**Calculated longitudinal speed of sound, bulk modulus and net spin moment per atom of crystals of space group Pm-3m**

Here are the calculated longitudinal speed of sound, bulk modulus and net spin moment per atom of 9 crystals of space group Pm-3m. Method: PBE, run in VASP.

\begin{tabular}{lrrr}
\hline
crystal & longitudinal speed of sound (km/s) & bulk modulus (GPa) & net moment per atom (μB) \\
\hline
Eu3GaO & 3.40 & 50.14 & 4.23 \\
Eu3CdO4 & 4.44 & 96.28 & 2.57 \\
BaEu3O4 & 4.58 & 89.65 & 2.62 \\
Ba3EuO4 & 4.62 & 78.63 & 0.87 \\
Co3PbC & 5.04 & 181.21 & 0.44 \\
TlCo3N & 5.13 & 186.46 & 0.59 \\
SrCo3O4 & 5.48 & 138.62 & 1.12 \\
Hf3CrN4 & 6.26 & 253.68 & 0.42 \\
ZnCo3C & 6.78 & 221.27 & 0.22 \\
\hline
\end{tabular}

Across the table, the longitudinal speed of sound ranges from 3.40 km/s for Eu3GaO to 6.78 km/s for ZnCo3C. In most cases, the crystal with the higher longitudinal speed of sound also has the higher bulk modulus. The trend fails for Ba3EuO4 and Eu3CdO4. Ba3EuO4 has the higher longitudinal speed of sound of the two, 4.62 km/s against 4.44 km/s. Still, its bulk modulus is lower, at 78.63 GPa against 96.28 GPa. The 4 crystals that contain europium have a mean longitudinal speed of sound of 4.26 km/s. For the others, the mean is 5.74 km/s.